Results for crystals of space group I-42m that contain sulfur: lattice parameter a and density

For each of 8 crystals of space group I-42m that contain sulfur, the table gives the lattice parameter a and density as calculated with PET-OMat-S in UPET.

| crystal | a (Å) | density (g/cm³) |
|---|---|---|
| CoCu2SiS4 | 5.21 | 3.982 |
| CoCu2GeS4 | 5.28 | 4.338 |
| CoCu2SnS4 | 5.42 | 4.549 |
| HfSn3S8 | 6.12 | 4.925 |
| Zr3HfS8 | 6.23 | 4.669 |
| KLi2PS4 | 6.51 | 2.014 |
| SrLi2SnS4 | 6.70 | 3.179 |
| GaIn3S4 | 7.92 | 4.448 |

The lattice parameter a does not follow the density in any clear way here. Along CoCu2SiS4 5.21 Å, CoCu2GeS4 5.28 Å, CoCu2SnS4 5.42 Å, where one element moves down its group, the lattice parameter a rises step by step.